### Calculated work function and density of states near the Fermi level of films that contain phosphorus

The table lists work function and density of states near the Fermi level for 11 films that contain phosphorus. All values were calculated with PBEsol in the unnamed plane-wave code.

| crystal | crystal structure | film | work function (eV) | DOS within 0.2 eV of the Fermi level (states/eV per atom) |
|---|---|---|---|---|
| AlB2AsP2(11-20) | P3m1 | 5.0 Å | 5.3 | 0.38 |
| WP2(010) | Cmc2_1 | 5.6 Å | 5.1 | 0.80 |
| Mn4BP3(100) | – | 10 Å, B at the surface | 5.0 | 0.63 |
| ThAg2SnP2O2(100) | – | 8 Å, Sn at the surface | 4.9 | 0.61 |
| Hf4BiAsP2(11-20) | P-6m2 | 3.7 Å | 4.6 | 0.54 |
| Nb2AsP(010) | Imm2 | 15.3 Å | 4.6 | 0.43 |
| Ti10Ta5Bi3P2(110) | – | 12 Å, P at the surface | 4.1 | 0.92 |
| ThNi2P2(100) | P4/nmm | 8.1 Å | 4.0 | 0.49 |
| ZrVP(001) | Pnma | 3.9 Å | 3.9 | 1.06 |
| BaZn2P2(100) | I4/mmm | 5.9 Å | 3.8 | 0.13 |
| LaNiBP(100) | P4/nmm | 8.1 Å | 3.6 | 0.42 |

The density of states near the Fermi level does not follow the work function in any clear way. Of these crystals, ZrVP(001) has the highest density of states near the Fermi level, at 1.06 states/eV per atom. BaZn2P2(100) has the lowest density of states near the Fermi level, at 0.13 states/eV per atom.